## Table of outward shift of the neighbours, maximum shift of a host atom and density of states near the Fermi level for point defects in crystals that contain germanium

The values in this table are calculated outward shift of the neighbours, maximum shift of a host atom and density of states near the Fermi level for 8 point defects in crystals that contain germanium, obtained with PBE as implemented in VASP 6.6.1.

\begin{tabular}{lrrrrr}
\hline
crystal & crystal structure & defect & mean outward shift of neighbours (Å) & max. shift of a host atom (Å) & DOS within 0.4 eV of the Fermi level (states/eV per atom) \\
\hline
Si4GeC3 & Cm & Si vacancy (site 1 of 4), cell of 31 atoms & 0.017 & 1.727 & 0.100 \\
Si2GeC & P6\_3mc & Ge-on-Si antisite (4-fold site), cell of 32 atoms & 0.058 & 0.068 & 0.197 \\
W2SiGeO8 & Pmmm & Ge-on-W antisite (site 1 of 2), cell of 36 atoms & -0.054 & 0.147 & 0.233 \\
GeSn2C & P-4m2 & Sn-on-Ge antisite, cell of 32 atoms & 0.124 & 0.127 & 0.244 \\
Si4GePb & P3m1 & Si vacancy (site 2 of 4), cell of 23 atoms & -0.588 & 2.147 & 0.254 \\
SiGeSn2 & P3m1 & Si-on-Ge antisite, cell of 36 atoms & -0.063 & 0.068 & 0.265 \\
GePb & zinc blende & Pb vacancy, cell of 31 atoms & -0.930 & 3.145 & 0.327 \\
GeSb2Te4 & R-3m & Sb vacancy, cell of 27 atoms & -0.133 & 0.211 & 0.501 \\
\hline
\end{tabular}

The density of states near the Fermi level is highest for the Sb vacancy in GeSb2Te4 (0.501 states/eV per atom) and lowest for the Si vacancy in Si4GeC3 (0.100 states/eV per atom). Where the outward shift of the neighbours is larger, the density of states near the Fermi level is mostly lower. The Sn-on-Ge antisite in GeSn2C and the Si vacancy in Si4GeC3 go against this tendency. The outward shift of the neighbours of the Sn-on-Ge antisite in GeSn2C is larger (0.124 Å against 0.017 Å), yet its density of states near the Fermi level is higher: 0.244 states/eV per atom against 0.100 states/eV per atom. The mean density of states near the Fermi level is 0.210 states/eV per atom for the 5 crystals that contain silicon and 0.357 states/eV per atom for the others.